PBEsol calculations in VASP supply the basal-plane product of resistivity and mean free path and linear thermal expansion coefficient at 300 K for the 9 crystals that contain carbon of this table.

```json
[
  {"crystal": "LaNi2B2C", "structure": "I4/mmm", "basal-plane product of resistivity and mean free path (×10⁻¹⁶ Ω m²)": 9.8, "linear thermal expansion at 300 K (×10⁻⁶/K)": 7.6},
  {"crystal": "WMoC2", "structure": "P-3m1", "basal-plane product of resistivity and mean free path (×10⁻¹⁶ Ω m²)": 12.9, "linear thermal expansion at 300 K (×10⁻⁶/K)": 4.8},
  {"crystal": "Hf2TiC3", "structure": "P-3m1", "basal-plane product of resistivity and mean free path (×10⁻¹⁶ Ω m²)": 26.3, "linear thermal expansion at 300 K (×10⁻⁶/K)": 5.5},
  {"crystal": "Hf2TiC2N", "structure": "P-3m1", "basal-plane product of resistivity and mean free path (×10⁻¹⁶ Ω m²)": 12.4, "linear thermal expansion at 300 K (×10⁻⁶/K)": 5.6},
  {"crystal": "ZrTaC2", "structure": "R-3m", "basal-plane product of resistivity and mean free path (×10⁻¹⁶ Ω m²)": 10.8, "linear thermal expansion at 300 K (×10⁻⁶/K)": 5.2},
  {"crystal": "HfTa2C3", "structure": "I4/mmm", "basal-plane product of resistivity and mean free path (×10⁻¹⁶ Ω m²)": 9.4, "linear thermal expansion at 300 K (×10⁻⁶/K)": 5.7},
  {"crystal": "LuNi2B2C", "structure": "I4/mmm", "basal-plane product of resistivity and mean free path (×10⁻¹⁶ Ω m²)": 9.4, "linear thermal expansion at 300 K (×10⁻⁶/K)": 6.9},
  {"crystal": "Hf2TaC3", "structure": "P-3m1", "basal-plane product of resistivity and mean free path (×10⁻¹⁶ Ω m²)": 13.4, "linear thermal expansion at 300 K (×10⁻⁶/K)": 5.2},
  {"crystal": "Zr2HfCN2", "structure": "I4/mmm", "basal-plane product of resistivity and mean free path (×10⁻¹⁶ Ω m²)": 9.0, "linear thermal expansion at 300 K (×10⁻⁶/K)": 5.7}
]
```

Where the basal-plane product of resistivity and mean free path is larger, the linear thermal expansion coefficient at 300 K is usually smaller. Compared with Zr2HfCN2, LaNi2B2C has the larger basal-plane product of resistivity and mean free path (9.8 ×10⁻¹⁶ Ω m² against 9.0 ×10⁻¹⁶ Ω m²) and still the larger linear thermal expansion coefficient at 300 K (7.6 ×10⁻⁶/K against 5.7 ×10⁻⁶/K). At 26.3 ×10⁻¹⁶ Ω m², the basal-plane product of resistivity and mean free path of Hf2TiC3 is the largest in the table. That of Zr2HfCN2, at 9.0 ×10⁻¹⁶ Ω m², is the smallest.